Maximum atomic spin moment and density of crystals that contain strontium, as calculated

Let's start with the table. It holds the maximum atomic spin moment and density of 7 crystals that contain strontium, all computed with r2SCAN+rVV10 in VASP 6.6.1.

```
crystal                    max. spin moment of an atom (μB)  density (g/cm³)
SrCrO3 (cubic perovskite)                               1.9             5.62
SrFeO2 (P4/mmm)                                         3.4             5.41
Sr2NiMoO6 (Fm-3m)                                       1.7             5.87
SrMnO3 (cubic perovskite)                               2.7             5.81
Sr2NbFeO6 (P4/mmm)                                      4.0             5.55
Sr2HfRuO6 (P4/mmm)                                      1.5             7.08
BaSrNiMoO6 (F-43m)                                      1.7             6.33
```

Of all the crystals here, Sr2HfRuO6 has the highest density, at 7.08 g/cm³, and SrFeO2 has the lowest, at 5.41 g/cm³. As a rough pattern, crystals with a larger maximum atomic spin moment tend to have a lower density, though not every pair follows it. One pair that breaks the pattern is SrMnO3 and SrCrO3. The maximum atomic spin moment of SrMnO3 is 2.7 μB and that of SrCrO3 is 1.9 μB, yet the density of SrMnO3, 5.81 g/cm³, is higher than the 5.62 g/cm³ of SrCrO3. These results say nothing about whether every crystal here can be made. Some are known only on paper.